**Results for crystals of three elements: formation energy and mean nearest-neighbour distance**

Below are 14 crystals of three elements with their formation energy and mean nearest-neighbour distance. All values were calculated with PBEsol using VASP.

| crystal | structure | formation energy (eV/atom) | mean nearest-neighbour distance (Å) |
|---|---|---|---|
| Mn5ZnO8 | F-43m | −1.63 | 1.94 |
| SnNF | half-Heusler | −0.81 | 2.26 |
| Y3In4N7 | C2/m | −0.74 | 2.34 |
| Hf2ZnC | P6_3/mmc | −0.59 | 2.42 |
| AlGa2N3 | C2/c | −0.57 | 2.06 |
| Al2FeRu | P4/mmm | −0.48 | 2.52 |
| TiFe2Sn | Heusler | −0.37 | 2.58 |
| Al3In2As5 | I-4m2 | −0.33 | 2.50 |
| TiTa2Co9 | R3m | −0.28 | 2.45 |
| K2NaN9 | C2/m | −0.22 | 1.57 |
| AlGa3Sb4 | P3m1 | −0.10 | 2.65 |
| Fe6CoGe | P4/mmm | −0.07 | 2.43 |
| Ga3InN4 | P4/mmm | −0.04 | 2.07 |
| Si3Pb3N8 | R3 | 0.11 | 1.84 |

The formation energy ranges from −1.63 eV/atom for Mn5ZnO8 up to 0.11 eV/atom for Si3Pb3N8. The formation energy doesn't follow the mean nearest-neighbour distance in any obvious pattern across this table.